Calculated minimum optical phonon frequency, maximum zone-centre phonon frequency without LO shift and mean nearest-neighbour distance for crystals of space group R3m

We calculated minimum optical phonon frequency, maximum zone-centre phonon frequency without LO shift and mean nearest-neighbour distance for 9 crystals of space group R3m with PET-MAD-S 1.6+D3(BJ) in UPET 0.3.1, and the results are collected in the table below. The mean atomic mass in the table is not a calculated result. It follows directly from the formula.

| crystal | min. optical phonon at Γ (cm⁻¹) | max. phonon at Γ, no LO shift (cm⁻¹) | mean nearest-neighbour distance (Å) | mean atomic mass (u) |
|---|---|---|---|---|
| ZnAlGaO4 | 109.16 | 759 | 1.92 | 32 |
| SrHfO3 | 25.54 | 600 | 2.20 | 63 |
| CdZnS2 | 30.73 | 347 | 2.37 | 60 |
| Ga6InAs7 | 31.28 | 280 | 2.45 | 76 |
| InS | 42.28 | 304 | 2.52 | 73 |
| GaTe | 48.44 | 292 | 2.55 | 99 |
| InSe | 36.45 | 233 | 2.64 | 97 |
| GaAlSb2 | 43.87 | 324 | 2.65 | 85 |
| InTe | 33.16 | 207 | 2.82 | 121 |

Of all the crystals listed, ZnAlGaO4 has the highest minimum optical phonon frequency (109.16 cm⁻¹) and SrHfO3 the lowest (25.54 cm⁻¹). Knowing the mean nearest-neighbour distance of a crystal here tells you little about its minimum optical phonon frequency. For InS 42.28 cm⁻¹, InSe 36.45 cm⁻¹, InTe 33.16 cm⁻¹, with one element stepping down the periodic table, the minimum optical phonon frequency goes down at every step. For minimum optical phonon frequency, the mean is 58.19 cm⁻¹ across the 4 crystals that contain gallium and 33.63 cm⁻¹ across the others.